This table collects calculated values of band gaps for 6 crystals of two elements. The calculations used mBJ as implemented in VASP. The calculations start from structures relaxed with another method, r2SCAN. Unlike the other columns, the mean atomic mass requires no calculation beyond the formula.

```
crystal              mean atomic mass (u)  band gap (eV)
ZnSe (zinc blende)                  72.18            2.8
IrAs2 (P2_1/c)                     114.02            0.9
GeO2 (rutile)                       34.88            3.7
Ta2O5 (Pbam)                        63.13            4.3
MgSe (R3m)                          51.64            4.1
Au2Pb (cubic Laves)                200.38            0.0
```

On the whole, the crystals with the larger band gap are those with the lower mean atomic mass. Ta2O5 and GeO2 form an exception. The band gap of Ta2O5 (4.3 eV) is larger than that of GeO2 (3.7 eV). Even so, the mean atomic mass of Ta2O5 (63.13 u) is higher than that of GeO2 (34.88 u). At 4.3 eV, the band gap of Ta2O5 is the largest in the table. At the other end stands Au2Pb, with 0.0 eV.